### Minimum direct gaps for crystals of space group Cm

Calculated values (PBE, VASP) of the minimum direct gaps are listed for 7 crystals of space group Cm. Structural relaxation was done separately, with PBEsol. Unlike the other columns, the mean atomic mass is not a result of the calculations but of the formula.

```
crystal       mean atomic mass (u)  minimum direct gap (eV)
AlGa3Sb4                        90                      0.2
ZnCdSe2                         84                      0.9
AlGaIn2As4                      78                      0.3
Ag2P2Te3S3                      76                      0.2
ScAlGa2In2N6                    44                      1.5
Mg2CdGe3O6                      40                      1.5
Al5InP6                         36                      1.8
```

In most cases, the crystal with the higher mean atomic mass has the smaller minimum direct gap. ZnCdSe2 and Ag2P2Te3S3 go against this. ZnCdSe2 has the higher mean atomic mass (84 u against 76 u), yet its minimum direct gap is larger: 0.9 eV against 0.2 eV.